This section reports calculated surface energy and mean nearest-neighbour distance for 17 films that contain copper. All values come from MEAM calculations carried out in LAMMPS.

```json
[
  {"crystal": "CoCu3(11-20)", "crystal structure": "R-3m", "film": "3.7 Å", "surface energy (J/m²)": 1.56, "mean nearest-neighbour distance (Å)": 2.42},
  {"crystal": "CoCu2(110)", "crystal structure": "I4/mmm", "film": "8.7 Å", "surface energy (J/m²)": 1.57, "mean nearest-neighbour distance (Å)": 2.49},
  {"crystal": "NiCu(10-10)", "crystal structure": "R-3m", "film": "5.1 Å", "surface energy (J/m²)": 1.59, "mean nearest-neighbour distance (Å)": 2.46},
  {"crystal": "Cu4Pt(10-11)", "crystal structure": "R-3m", "film": "6.8 Å", "surface energy (J/m²)": 1.43, "mean nearest-neighbour distance (Å)": 2.50},
  {"crystal": "NiCu2(111)", "crystal structure": "fluorite", "film": "9.3 Å", "surface energy (J/m²)": 0.94, "mean nearest-neighbour distance (Å)": 2.33},
  {"crystal": "CuPt3(110)", "crystal structure": "Pmmm", "film": "9.0 Å", "surface energy (J/m²)": 1.65, "mean nearest-neighbour distance (Å)": 2.68},
  {"crystal": "CuPd3(100)", "crystal structure": "I4/mmm", "film": "5.7 Å", "surface energy (J/m²)": 1.66, "mean nearest-neighbour distance (Å)": 2.63},
  {"crystal": "Ni2Cu(11-20)", "crystal structure": "CdI2 type", "film": "3.8 Å", "surface energy (J/m²)": 1.73, "mean nearest-neighbour distance (Å)": 2.42},
  {"crystal": "Cu2Pt(010)", "crystal structure": "P2_1/m", "film": "4.0 Å", "surface energy (J/m²)": 1.71, "mean nearest-neighbour distance (Å)": 2.47},
  {"crystal": "Ni3Cu(111)", "crystal structure": "Cu3Au type", "film": "4.0 Å", "surface energy (J/m²)": 1.44, "mean nearest-neighbour distance (Å)": 2.44},
  {"crystal": "Cu5Pt(10-10)", "crystal structure": "P-3m1", "film": "9.1 Å", "surface energy (J/m²)": 1.40, "mean nearest-neighbour distance (Å)": 2.51},
  {"crystal": "CoCu4(100)", "crystal structure": "C2/m", "film": "11.0 Å", "surface energy (J/m²)": 1.44, "mean nearest-neighbour distance (Å)": 2.51},
  {"crystal": "Cu6Pt(100)", "crystal structure": "C2/m", "film": "8.6 Å", "surface energy (J/m²)": 1.27, "mean nearest-neighbour distance (Å)": 2.49},
  {"crystal": "Ni2Cu3(10-11)", "crystal structure": "R-3m", "film": "4.3 Å", "surface energy (J/m²)": 1.57, "mean nearest-neighbour distance (Å)": 2.45},
  {"crystal": "Co2Cu(100)", "crystal structure": "I4/mmm", "film": "5.1 Å", "surface energy (J/m²)": 2.04, "mean nearest-neighbour distance (Å)": 2.45},
  {"crystal": "CuPt(11-20)", "crystal structure": "R-3m", "film": "9.5 Å", "surface energy (J/m²)": 1.95, "mean nearest-neighbour distance (Å)": 2.57},
  {"crystal": "CuPd(110)", "crystal structure": "CsCl type", "film": "18.8 Å", "surface energy (J/m²)": 1.48, "mean nearest-neighbour distance (Å)": 2.52}
]
```

The mean nearest-neighbour distance ranges from 2.33 Å for NiCu2(111) up to 2.68 Å for CuPt3(110). The surface energy and the mean nearest-neighbour distance do not appear to be related in any consistent way here.